# Table of Young's modulus, density, transverse speed of sound and formation energy: crystals that contain phosphorus

For 15 crystals that contain phosphorus, the Young's modulus, density, transverse speed of sound and formation energy were calculated with PET-OMAD-S, using UPET. The values are collected below.

```
crystal        structure  Young's modulus (GPa)  density (g/cm³)  transverse speed of sound (km/s)  formation energy (eV/atom)
La4PSe3            Pm-3m                   59.0            6.284                             1.851                       -1.81
AlGaIn3As3P2          Cm                   78.7            4.879                             2.501                       -0.27
Ga3Sb2P5             R3m                   91.0            4.711                             2.759                       -0.15
Nb2SbPS2              Cm                  122.2            5.977                             2.849                       -0.78
Al2In3Sb3P2         Imm2                   59.9            4.849                             2.167                       -0.15
Al2AsP             F-43m                   99.2            3.068                             3.554                       -0.49
Al3In3As5P            Cm                   76.9            4.615                             2.538                       -0.31
AlIn7Sb3As2P3         Pm                   63.1            5.212                             2.157                       -0.15
Cd2As3P               C2                   53.9            5.556                             1.939                       -0.05
Ga4SbAsP2             Pm                   93.9            4.928                             2.747                       -0.27
AlIn4BBi4P2         C222                   50.7            6.597                             1.702                        0.17
La4P3N             Pm-3m                   78.5            5.494                             2.302                       -1.22
AlB2SbP2           I-4m2                  163.5            3.942                             4.080                       -0.04
Ca2YPC            P4/mmm                  130.1            3.251                             4.167                       -0.46
ScAlGaBP4             Pm                   85.9            3.117                             3.237                       -0.41
```

The highest Young's modulus in the set belongs to AlB2SbP2 at 163.5 GPa, the lowest to AlIn4BBi4P2 at 50.7 GPa. Crystals with a higher transverse speed of sound mostly have a higher Young's modulus as well, though not in every case. One case against the tendency: ScAlGaBP4 has a transverse speed of sound of 3.237 km/s and Ga4SbAsP2 one of 2.747 km/s, but the Young's modulus of ScAlGaBP4 (85.9 GPa) is lower than that of Ga4SbAsP2 (93.9 GPa).